Films with (001) faces, computed minimum direct gap, electron affinity and ionisation energy

This table holds calculated minimum direct gap, electron affinity and ionisation energy for 9 films with (001) faces. The calculations used r2SCAN+rVV10 as implemented in VASP 6.6.1. Structures: relaxed with PBE before these calculations.

\begin{tabular}{lrrrrr}
\hline
crystal & crystal structure & film & minimum direct gap (eV) & electron affinity (eV) & ionisation energy (eV) \\
\hline
Cs2CdF4(001) & I4/mmm & 22.3 Å & 5.2 & 1.24 & 5.86 \\
ZrTiO4(001) & P2\_1 & 15.4 Å & 3.0 & 1.43 & 4.41 \\
Sr2ZrHfO6(001) & P2\_1/c & 5.9 Å & 3.7 & 1.58 & 5.24 \\
MgS(001) & rock salt & 10.4 Å & 3.9 & 2.37 & 5.88 \\
LuN(001) & rock salt & 11.9 Å & 0.6 & 2.96 & 3.56 \\
KSbS2(001) & C2/c & 11.9 Å & 1.6 & 3.32 & 4.96 \\
PbTe(001) & rock salt & 19.7 Å & 1.3 & 3.56 & 4.87 \\
MgTi2O5(001) & Cmcm & 15.2 Å & 3.0 & 3.82 & 6.44 \\
SiO2(001) & – & 7 Å, O at the surface & 4.1 & 4.36 & 8.42 \\
\hline
\end{tabular}

Range of the minimum direct gap: from 0.6 eV for LuN(001) to 5.2 eV for Cs2CdF4(001). Where the minimum direct gap is larger, the ionisation energy is usually higher too. Cs2CdF4(001) has a larger minimum direct gap than MgTi2O5(001) (5.2 eV against 3.0 eV). Its ionisation energy is nevertheless lower: 5.86 eV against 6.44 eV.